**Calculated shear modulus and elastic constant C33 of crystals of space group I4/mmm**

All of the numbers in the following table come from calculations with PBEsol, run in the unnamed plane-wave code. They give the shear modulus and elastic constant C33 of 11 crystals of space group I4/mmm.

| crystal | shear modulus (GPa) | C33 (GPa) |
|---|---|---|
| TiAl4Cu | 44.14 | 188.28 |
| Nb8Sn | 39.04 | 245.98 |
| Ga7In | 10.71 | 69.43 |
| TaNi2Si2 | 83.85 | 336.12 |
| Sc2AlN3 | 166.75 | 407.84 |
| Ce2CuO4 | 66.21 | 258.42 |
| Al4CuW | 73.39 | 288.53 |
| Al4CoNiRu2 | 110.45 | 333.14 |
| Y2CuO4 | 65.19 | 258.60 |
| AlCuPd2 | 64.95 | 209.61 |
| AlCuPt2 | 82.23 | 267.71 |

- Of all the crystals listed, Sc2AlN3 has the highest shear modulus (166.75 GPa) and Ga7In the lowest (10.71 GPa).
- The shear modulus and the elastic constant C33 generally go up together here: where the shear modulus is higher, the elastic constant C33 is usually higher too.
- We should not expect the rule to hold for every pair. For TiAl4Cu and Nb8Sn, the shear modulus values are 44.14 GPa and 39.04 GPa, so TiAl4Cu has the higher one, but the elastic constant C33 values are 188.28 GPa and 245.98 GPa, and the elastic constant C33 of TiAl4Cu is lower.
- The mean shear modulus is 90.32 GPa for the 6 crystals that contain aluminium and 53.00 GPa for the crystals that remain.